## Calculated ionisation energy, surface energy, maximum atomic spin moment and electron affinity across films that contain fluorine

For 6 films that contain fluorine, the table reports ionisation energy, surface energy, maximum atomic spin moment and electron affinity. All entries come from PBE calculations run in Quantum ESPRESSO.

| crystal | crystal structure | film | ionisation energy (eV) | surface energy (J/m²) | max. spin moment of an atom (μB) | electron affinity (eV) |
|---|---|---|---|---|---|---|
| Rb2LiFeF6(11-20) | P-3m1 | 6.1 Å | 5.8 | 0.18 | 3.920 | 4.03 |
| Cs2TlFeF6(110) | Fm-3m | 9.9 Å | 5.2 | 0.22 | 3.865 | 4.52 |
| AlFeF5(100) | Immm | 3.6 Å | 5.4 | 0.40 | 3.268 | 4.80 |
| LiCoF4(010) | P2_1/c | 4.8 Å | 7.6 | 0.30 | 2.865 | 7.32 |
| Rb2KCrF6(110) | Fm-3m | 6.3 Å | 3.8 | 0.30 | 2.353 | 1.66 |
| MgNiF4(100) | Cmmm | 13.2 Å | 7.0 | 0.55 | 1.665 | 6.56 |

Values of electron affinity range from 1.66 eV for Rb2KCrF6(110) up to 7.32 eV for LiCoF4(010). Crystals with a higher ionisation energy mostly have a larger electron affinity as well, though not without exceptions. Rb2LiFeF6(11-20) and Cs2TlFeF6(110) run against this tendency: Rb2LiFeF6(11-20) has the higher ionisation energy of the two (5.8 eV against 5.2 eV), yet its electron affinity is smaller (4.03 eV against 4.52 eV).